This table brings together 11 crystals that contain tantalum and reports their Poisson's ratio and shear modulus, which we compute with PET-MAD-S 1.6 in UPET.

| crystal | structure | Poisson's ratio | shear modulus (GPa) |
|---|---|---|---|
| TaWSi3Ge | Cm | 0.1710 | 142.28 |
| Zr2Ta2Si3Ge | Pm | 0.2825 | 72.33 |
| TaNbAs2 | Imm2 | 0.2540 | 91.28 |
| Ta3Mo | Fm-3m | 0.3461 | 55.30 |
| TaWMoAs3 | Amm2 | 0.2469 | 108.98 |
| TaNb2C3 | Immm | 0.2705 | 124.86 |
| TaNb | P4/mmm | 0.4152 | 21.46 |
| TaAs2 | I4/mmm | 0.2077 | 93.10 |
| K2TaBiO6 | P4/mmm | 0.1987 | 108.36 |
| TaNb4N5 | Cm | 0.1943 | 203.61 |
| TiTaW2 | Pmmm | 0.3613 | 56.83 |

As a rule, the crystals with the higher shear modulus show the lower Poisson's ratio. One exception involves TaNb2C3 and TaAs2. Although TaNb2C3 has the higher shear modulus, with 124.86 GPa against 93.10 GPa, its Poisson's ratio of 0.2705 is higher than that of TaAs2, 0.2077. The Poisson's ratio ranges from 0.1710 for TaWSi3Ge to 0.4152 for TaNb.